## Results for point defects in crystals that contain oxygen: maximum atomic spin moment and gap between filled and empty levels

Below are maximum atomic spin moment and gap between filled and empty levels of 7 point defects in crystals that contain oxygen, all computed with RS-DDH using the unnamed plane-wave code. Prior to these runs, each structure was relaxed with r2SCAN.

| crystal | crystal structure | defect | max. spin moment of an atom (μB) | gap between filled and empty levels (eV) |
|---|---|---|---|---|
| Sr2Ti3O8 | C2/m | Sc-doped, cell of 26 atoms | 0.23 | 0.54 |
| Ca2Ga2O5 | Ima2 | Zn-doped, cell of 36 atoms | 0.19 | 1.23 |
| Ga4GeO8 | C2/m | Cd-doped, cell of 26 atoms | 0.29 | 1.47 |
| Y3TaO7 | Cmcm | Mo-doped, cell of 44 atoms | 0.61 | 2.74 |
| ZnMoO4 | P2/c | Cu-doped, cell of 24 atoms | 0.78 | 2.97 |
| SiO2 | P4_12_12 | 12.5% Au | 0.34 | 3.13 |
| LaAlO3 | R-3c | Mo-doped, cell of 40 atoms | 1.78 | 3.63 |

Values of gap between filled and empty levels run from 0.54 eV (Sc-doped Sr2Ti3O8) up to 3.63 eV (Mo-doped LaAlO3). Crystals whose maximum atomic spin moment is larger tend to have a larger gap between filled and empty levels as well. Compared with Zn-doped Ca2Ga2O5, Sc-doped Sr2Ti3O8 has a larger maximum atomic spin moment (0.23 μB, 0.19 μB) and still a smaller gap between filled and empty levels (0.54 eV, 1.23 eV).